Table of minimum direct gap, electron affinity and ionisation energy for films with (100) faces

The table lists the minimum direct gap, electron affinity and ionisation energy of 10 films with (100) faces, all calculated with HSE06@PBE in GPAW. All structures here are relaxed beforehand with PBEsol.

| crystal | crystal structure | film | minimum direct gap (eV) | electron affinity (eV) | ionisation energy (eV) |
|---|---|---|---|---|---|
| AlGa4As5(100) | Imm2 | 8.1 Å | 1.636 | 3.774 | 5.4 |
| Ta2O5(100) | Pmmn | 5.8 Å | 4.717 | 3.066 | 7.3 |
| SnSiO4(100) | I-4 | 10.5 Å | 4.338 | 5.013 | 9.3 |
| AlIn2SbP2(100) | Imm2 | 10.5 Å | 1.607 | 3.970 | 5.2 |
| HfSiO4(100) | P4/nbm | 10.1 Å | 6.005 | 2.862 | 8.8 |
| Na5Br2Cl3(100) | C2/m | 13.6 Å | 5.637 | 1.689 | 7.3 |
| RbGeCl3(100) | P2_1/m | 5.5 Å | 4.912 | 2.098 | 7.0 |
| GaAlN2(100) | Pmn2_1 | 7.9 Å | 3.517 | 3.114 | 6.6 |
| Si3Ge(100) | C2/m | 12.7 Å, H-capped | 1.613 | 3.564 | 5.0 |
| Li2GeO3(100) | Cmc2_1 | 9.6 Å | 5.598 | 1.996 | 7.6 |

The minimum direct gap ranges from 1.607 eV for AlIn2SbP2(100) to 6.005 eV for HfSiO4(100). Where the minimum direct gap is larger, the electron affinity tends to be smaller. The tendency fails for SnSiO4(100) against Si3Ge(100): the minimum direct gap of SnSiO4(100) is larger (4.338 eV versus 1.613 eV), and still its electron affinity is larger (5.013 eV versus 3.564 eV). Splitting the table, we find a mean minimum direct gap of 2.253 eV among the 3 crystals that contain aluminium and 4.689 eV among the remaining ones.